## Point defects in crystals that contain tin, maximum gap near the Fermi level and maximum atomic spin moment

The 10 point defects in crystals that contain tin in the table are listed with their maximum gap near the Fermi level and maximum atomic spin moment. These were obtained from calculations with HSE06 in the unnamed code. The crystal structures had been relaxed with r2SCAN beforehand.

| crystal | crystal structure | defect | max. gap near the Fermi level (eV) | max. spin moment of an atom (μB) |
|---|---|---|---|---|
| Al2Ga2SnO8 | C2/m | Ga vacancy, cell of 38 atoms | 2.1 | 0.8 |
| Ge2SnO6 | C2/c | Ga-doped, cell of 36 atoms | 3.6 | 0.3 |
| ZnSnO3 | R-3 | Fe-doped, cell of 40 atoms | 2.2 | 3.7 |
| SiGe3Sn2N8 | R3m | Sn vacancy (6-fold site), cell of 27 atoms | 0.4 | 0.6 |
| SnO2 | I4_1/amd | P-doped, cell of 30 atoms | 1.9 | 0.5 |
| Si3SnO8 | Immm | Bi-doped, cell of 48 atoms | 1.9 | 0.2 |
| CdSnO3 | R-3 | Bi-doped, cell of 40 atoms | 1.2 | 0.2 |
| Mg2SiSnO6 | R3 | Ga-doped, cell of 40 atoms | 5.2 | 0.2 |
| GeSn3O8 | C2/m | V-doped, cell of 48 atoms | 3.1 | 0.8 |
| Sr4SnO6 | R-3c | Sr vacancy (6-fold site), cell of 43 atoms | 4.2 | 0.2 |

Sorting by the maximum gap near the Fermi level does not give any clear pattern in the maximum atomic spin moment.